## Table of mean nearest-neighbour distance, formation energy and density for crystals of space group F222

The mean nearest-neighbour distance, formation energy and density shown here for 9 crystals of space group F222 are calculated values. SevenNet 0.13.0 was used, with SevenNet-l3i5 as the method. The mean atomic mass is not a calculated result but follows from the formula.

```json
[
  {"crystal": "Ag4SeSO8", "mean nearest-neighbour distance (Å)": 1.8142, "formation energy (eV/atom)": -0.6523, "mean atomic mass (u)": 48, "density (g/cm³)": 5.3},
  {"crystal": "TiNbSi4", "mean nearest-neighbour distance (Å)": 2.5693, "formation energy (eV/atom)": -0.5703, "mean atomic mass (u)": 42, "density (g/cm³)": 4.8},
  {"crystal": "HfTiSi4", "mean nearest-neighbour distance (Å)": 2.6092, "formation energy (eV/atom)": -0.5435, "mean atomic mass (u)": 56, "density (g/cm³)": 6.2},
  {"crystal": "TiVSi4", "mean nearest-neighbour distance (Å)": 2.5053, "formation energy (eV/atom)": -0.5305, "mean atomic mass (u)": 35, "density (g/cm³)": 4.4},
  {"crystal": "TiTaSi4", "mean nearest-neighbour distance (Å)": 2.5657, "formation energy (eV/atom)": -0.5262, "mean atomic mass (u)": 57, "density (g/cm³)": 6.5},
  {"crystal": "TiWSi2Ge2", "mean nearest-neighbour distance (Å)": 2.5820, "formation energy (eV/atom)": -0.3257, "mean atomic mass (u)": 72, "density (g/cm³)": 8.0},
  {"crystal": "NbAl4Mo", "mean nearest-neighbour distance (Å)": 2.6882, "formation energy (eV/atom)": -0.3038, "mean atomic mass (u)": 49, "density (g/cm³)": 5.2},
  {"crystal": "VSiGe", "mean nearest-neighbour distance (Å)": 2.5246, "formation energy (eV/atom)": -0.2973, "mean atomic mass (u)": 51, "density (g/cm³)": 6.1},
  {"crystal": "Cd2CuAuPb2", "mean nearest-neighbour distance (Å)": 2.8986, "formation energy (eV/atom)": -0.0251, "mean atomic mass (u)": 150, "density (g/cm³)": 10.6}
]
```

In general, the density is higher where the mean atomic mass is higher. NbAl4Mo and Ag4SeSO8 go against this. Although the mean atomic mass of NbAl4Mo (49 u) is higher than that of Ag4SeSO8 (48 u), a lower density is obtained for NbAl4Mo: 5.2 g/cm³ against 5.3 g/cm³. Mean atomic mass divided by volume per atom gives the density. When u and Å³ are used, multiplication by 1.6605 yields g/cm³.